Crystals of space group P-6m2 that contain carbon: lattice parameter a and formation energy

Calculations with revPBE in GPAW gave the lattice parameter a and formation energy shown here. The set covers 7 crystals of space group P-6m2 that contain carbon.

| crystal | a (Å) | formation energy (eV/atom) |
|---|---|---|
| Zr6AlSiC4 | 3.346 | -0.86 |
| Hf6AlSiC4 | 3.316 | -0.85 |
| Ti6AlSiC4 | 3.091 | -0.83 |
| Nb6AlSiC4 | 3.142 | -0.62 |
| NbVC2 | 3.060 | -0.40 |
| ZrWC2 | 3.073 | -0.15 |
| W2SiC | 3.006 | 0.00 |

The formation energy spans from -0.86 eV/atom for Zr6AlSiC4 to 0.00 eV/atom for W2SiC. In most cases, where the formation energy is higher, the lattice parameter a is smaller. The trend fails for Nb6AlSiC4 against Ti6AlSiC4. Formation energy: -0.62 eV/atom and -0.83 eV/atom. Lattice parameter a: 3.142 Å and 3.091 Å. The lattice parameter a of Nb6AlSiC4 is larger despite the higher formation energy.